# Films that contain aluminium: mean nearest-neighbour distance and density of states near the Fermi level

Below are 13 films that contain aluminium with their mean nearest-neighbour distance and density of states near the Fermi level. I computed every value in GPAW at the PBEsol level.

| crystal | crystal structure | film | mean nearest-neighbour distance (Å) | DOS within 0.2 eV of the Fermi level (states/eV per atom) |
|---|---|---|---|---|
| Al3Ga2(010) | Immm | 10.3 Å | 2.80 | 0.5 |
| YAlSi(110) | Cmcm | 7.4 Å | 2.68 | 0.6 |
| Al6Cu(100) | C2/m | 16.8 Å | 2.69 | 0.4 |
| Al3Co2(100) | C2/m | 11.1 Å | 2.37 | 0.6 |
| Al5Sb2P3(110) | – | 10 Å, Sb at the surface | 2.39 | 0.1 |
| Al3Rh(111) | Cu3Au type | 4.4 Å | 2.68 | 0.4 |
| Al2CoNi(100) | P2_1 | 13.7 Å | 2.38 | 0.7 |
| Al2CoPt(010) | Pmc2_1 | 10.3 Å | 2.42 | 0.8 |
| BeAlB(110) | half-Heusler | 8.7 Å | 2.11 | 0.1 |
| Ta5Al6Ga9(100) | – | 10 Å, Al at the surface | 2.67 | 0.4 |
| Al3NiCu2(10-10) | P-3m1 | 10.7 Å | 2.47 | 0.3 |
| AlMo3(010) | Immm | 6.6 Å | 2.62 | 0.9 |
| ZnAl4Ni(100) | I422 | 15.1 Å | 2.46 | 0.4 |

I split the table into the 3 crystals that contain cobalt and the others. The mean density of states near the Fermi level is 0.7 states/eV per atom for the first group and 0.4 states/eV per atom for the second. The density of states near the Fermi level and the mean nearest-neighbour distance do not follow each other in any clear way here.